Table of band gaps, calculated with GLLB-SC in GPAW 26.7.0, covering 13 crystals that contain selenium. These calculations use geometries relaxed earlier with r2SCAN. Unlike the other columns, the mean atomic mass follows from the formula alone.

| crystal | structure | band gap (eV) | mean atomic mass (u) |
|---|---|---|---|
| Mg3ZnSe3S | Cm | 3.9 | 50.91 |
| Zn2CdSeS2 | P3m1 | 1.6 | 64.38 |
| ZnSe | P6_3mc | 2.3 | 72.18 |
| SnSeS | Cc | 2.9 | 76.58 |
| ZrHfSe2S2 | C2 | 3.2 | 81.96 |
| Cd6TeSeS4 | Cm | 1.3 | 84.11 |
| Zn3HgSe4 | Cm | 1.2 | 89.08 |
| Ge4Te3Se | C2/m | 0.7 | 94.04 |
| Cd6TeSe4S | Cm | 1.1 | 95.83 |
| Zn3Cd3Te4SeS | Pm | 0.8 | 96.23 |
| Zn3CdTe3Se | R3m | 1.5 | 96.29 |
| Cd3HgSe4 | Pm | 0.8 | 106.71 |
| TlSe | I4/mcm | 0.6 | 141.68 |

Most crystals with a larger band gap have a lower mean atomic mass, but the trend is not strict. Against the trend, ZrHfSe2S2 has a mean atomic mass of 81.96 u, higher than the 64.38 u of Zn2CdSeS2, even though its band gap of 3.2 eV is larger than the 1.6 eV of Zn2CdSeS2.

The same happens with Zn3CdTe3Se against Ge4Te3Se. Zn3CdTe3Se shows the larger band gap, 1.5 eV to 0.7 eV, while its mean atomic mass of 96.29 u is higher than the 94.04 u of Ge4Te3Se. The largest band gap in the table is that of Mg3ZnSe3S (3.9 eV), the smallest that of TlSe (0.6 eV). Mean band gap: 1.1 eV for the 5 crystals that contain tellurium, 2.1 eV for the rest.